For 14 crystals that contain oxygen, the table gives the minimum direct gap and formation energy obtained from PBEsol calculations in CP2K 2026.2. From the formula alone follows the mean atomic mass, which is therefore not a calculated quantity.

<table>
<tr><th>crystal</th><th>structure</th><th>minimum direct gap (eV)</th><th>formation energy (eV/atom)</th><th>mean atomic mass (u)</th></tr>
<tr><td>HfTiO4</td><td>P2/c</td><td>2.899</td><td>−3.40</td><td>48.4</td></tr>
<tr><td>BaCaTi2O6</td><td>Pmm2</td><td>2.281</td><td>−3.20</td><td>36.9</td></tr>
<tr><td>Ba2NaIO6</td><td>Fm-3m</td><td>2.316</td><td>−1.78</td><td>52.1</td></tr>
<tr><td>BaW2O6</td><td>C2/m</td><td>1.297</td><td>−2.49</td><td>66.8</td></tr>
<tr><td>Hf2SiGeO8</td><td>I-4m2</td><td>4.610</td><td>−2.96</td><td>48.8</td></tr>
<tr><td>HfWN2O2</td><td>Pc</td><td>1.179</td><td>−1.98</td><td>70.4</td></tr>
<tr><td>ZrTiO4</td><td>I-4m2</td><td>2.541</td><td>−3.28</td><td>33.8</td></tr>
<tr><td>SiGeO4</td><td>C2</td><td>4.068</td><td>−2.14</td><td>27.5</td></tr>
<tr><td>CeO2</td><td>rutile</td><td>2.429</td><td>−3.27</td><td>57.4</td></tr>
<tr><td>Mg3ZnO4</td><td>R-3m</td><td>2.965</td><td>−2.40</td><td>25.3</td></tr>
<tr><td>LuAlO3</td><td>I4/mcm</td><td>3.860</td><td>−3.29</td><td>50.0</td></tr>
<tr><td>Mg3Ge2O7</td><td>Cmc2_1</td><td>3.236</td><td>−2.22</td><td>27.5</td></tr>
<tr><td>ZrTiPb2O6</td><td>R3m</td><td>2.626</td><td>−2.47</td><td>64.9</td></tr>
<tr><td>Al2O3</td><td>R-3c</td><td>5.853</td><td>−3.09</td><td>20.4</td></tr>
</table>

The minimum direct gap ranges from 1.179 eV for HfWN2O2 to 5.853 eV for Al2O3. Taken over the whole table, a smaller minimum direct gap is mostly found together with a higher mean atomic mass. An exception is Hf2SiGeO8 against Mg3ZnO4: Hf2SiGeO8 has the higher mean atomic mass of the two (48.8 u against 25.3 u), yet its minimum direct gap of 4.610 eV is larger than that of Mg3ZnO4 (2.965 eV). On average, the minimum direct gap is 1.965 eV for the 3 crystals that contain barium and 3.297 eV for the rest.